Density and volume per atom in crystals of three elements

Here we look at 10 crystals of three elements. The table shows their density and volume per atom. We calculated these values with PET-OMat-S, using UPET. One column is different from the others. The mean atomic mass comes from the formula, not from the calculations.

| crystal | structure | density (g/cm³) | mean atomic mass (u) | volume per atom (Å³) |
|---|---|---|---|---|
| CdAuSb | half-Heusler | 9.52 | 143.7 | 25.08 |
| CrGa8W | C2/m | 8.48 | 79.4 | 15.55 |
| ScBiO3 | R-3c | 7.46 | 60.4 | 13.44 |
| RbTaO3 | cubic perovskite | 7.76 | 62.9 | 13.45 |
| ScAlN2 | P-3m1 | 4.16 | 25.0 | 9.99 |
| InAlN2 | I4_1/amd | 6.49 | 42.5 | 10.86 |
| BaHfS3 | P3m1 | 5.36 | 82.4 | 25.51 |
| ZrAl4C4 | P-3m1 | 3.82 | 27.5 | 11.93 |
| TaNbGa6 | Cmmm | 8.95 | 86.5 | 16.06 |
| ZrNiGe2 | Immm | 7.21 | 73.8 | 16.99 |

The volume per atom is largest for BaHfS3. Its value is 25.51 Å³. The volume per atom is smallest for ScAlN2. Its value is 9.99 Å³. Now compare the volume per atom with the mean atomic mass. Crystals with a larger volume per atom mostly have a higher mean atomic mass as well. This is a tendency, not a strict rule. Not every crystal follows this trend. Compare BaHfS3 with CdAuSb. BaHfS3 has the larger volume per atom of the two, 25.51 Å³ against 25.08 Å³. Yet its mean atomic mass is lower, 82.4 u against 143.7 u.